## Calculated density and volume per atom for crystals of space group P-6

Let us work through a set of 17 crystals of space group P-6. Their density and volume per atom were calculated with GPAW 26.7.0 at the PBEsol level and are listed below. One column is different: the mean atomic mass is simply taken from the formula of each crystal.

```json
[
  {"crystal": "TiMoN2", "density (g/cm³)": 6.95, "volume per atom (Å³)": 10.26, "mean atomic mass (u)": 43},
  {"crystal": "TaNb2Cr3C6", "density (g/cm³)": 7.77, "volume per atom (Å³)": 10.59, "mean atomic mass (u)": 50},
  {"crystal": "NbMoN2", "density (g/cm³)": 8.29, "volume per atom (Å³)": 10.86, "mean atomic mass (u)": 54},
  {"crystal": "Ta2MoN3", "density (g/cm³)": 12.53, "volume per atom (Å³)": 11.04, "mean atomic mass (u)": 83},
  {"crystal": "ZrMoN2", "density (g/cm³)": 7.81, "volume per atom (Å³)": 11.44, "mean atomic mass (u)": 54},
  {"crystal": "TaNbC2", "density (g/cm³)": 10.40, "volume per atom (Å³)": 11.89, "mean atomic mass (u)": 74},
  {"crystal": "Ti3Ni3Si2Ge", "density (g/cm³)": 6.34, "volume per atom (Å³)": 13.04, "mean atomic mass (u)": 50},
  {"crystal": "Fe3Rh3SiGe2", "density (g/cm³)": 8.83, "volume per atom (Å³)": 13.57, "mean atomic mass (u)": 72},
  {"crystal": "Si3Pb3N8", "density (g/cm³)": 7.08, "volume per atom (Å³)": 13.71, "mean atomic mass (u)": 58},
  {"crystal": "Ru6SiGe2", "density (g/cm³)": 10.39, "volume per atom (Å³)": 13.85, "mean atomic mass (u)": 87},
  {"crystal": "Hf3Co3Si2Ge", "density (g/cm³)": 10.85, "volume per atom (Å³)": 14.30, "mean atomic mass (u)": 93},
  {"crystal": "Pd3W3Si2Ge", "density (g/cm³)": 12.77, "volume per atom (Å³)": 14.45, "mean atomic mass (u)": 111},
  {"crystal": "TaNbMoP3", "density (g/cm³)": 8.50, "volume per atom (Å³)": 15.07, "mean atomic mass (u)": 77},
  {"crystal": "Ta3Pt3SiGe2", "density (g/cm³)": 15.41, "volume per atom (Å³)": 15.58, "mean atomic mass (u)": 145},
  {"crystal": "Hf3Rh3Si2Ge", "density (g/cm³)": 11.46, "volume per atom (Å³)": 15.67, "mean atomic mass (u)": 108},
  {"crystal": "Hf3Zn2Ga3Co", "density (g/cm³)": 10.70, "volume per atom (Å³)": 16.11, "mean atomic mass (u)": 104},
  {"crystal": "TaNbP2", "density (g/cm³)": 7.90, "volume per atom (Å³)": 17.66, "mean atomic mass (u)": 84}
]
```

There is a clear tendency here: where the mean atomic mass is higher, the volume per atom is usually larger too. Compare Pd3W3Si2Ge and TaNbP2. Pd3W3Si2Ge has the higher mean atomic mass, 111 u against 84 u. But its volume per atom, 14.45 Å³, is smaller than the 17.66 Å³ of TaNbP2.